This table gathers the longitudinal speed of sound, band gap and transverse speed of sound of 9 crystals of four elements, all computed at the PBEsol level with VASP 6.6.1.

```
crystal	structure	longitudinal speed of sound (km/s)	band gap (eV)	transverse speed of sound (km/s)
TaAl5CuW	P4/mmm	6.0	0.000	3.483
Nb4Al2CN	P-3m1	6.8	0.000	3.861
AlHgAsSe	R3m	3.9	0.219	2.017
YSc2AlN4	I4/mmm	9.1	0.276	5.449
Cs2Cd2Br3F3	R-3m	3.6	0.694	1.937
GaBAsN	Cm	6.9	0.956	4.103
Hf2GeSnO8	Cmmm	6.7	1.935	3.625
Al2GaB3N6	P3m1	10.5	3.432	5.935
LiCSN	R3m	4.1	4.296	1.896
```

Within this set, longitudinal speed of sound and band gap vary without an evident link.